## Crystals that contain phosphorus: density, band gap and bulk modulus

The following table covers 7 crystals that contain phosphorus and gives their density, band gap and bulk modulus as calculated with AM05 in Quantum ESPRESSO 7.5.

```
crystal     structure  density (g/cm³)  band gap (eV)  bulk modulus (GPa)
GaP       zinc blende            4.128            1.5                  82
AlP       zinc blende            2.335            1.5                  85
CaLiP           P-62m            2.274            1.3                  52
BP        zinc blende            2.998            1.1                 167
InP       zinc blende            4.724            0.6                  64
VFeP     half-Heusler            6.248            0.3                 237
Ir2P     antifluorite           16.398            0.0                 310
```

Crystals with a higher density mostly have a higher bulk modulus as well. InP and AlP go the other way. InP has the higher density, 4.724 g/cm³ against 2.335 g/cm³, and still its bulk modulus is lower, 64 GPa against 85 GPa. Down the group, the bulk modulus drops steadily: BP 167 GPa, AlP 85 GPa, GaP 82 GPa, InP 64 GPa. The bulk modulus ranges from 52 GPa for CaLiP up to 310 GPa for Ir2P.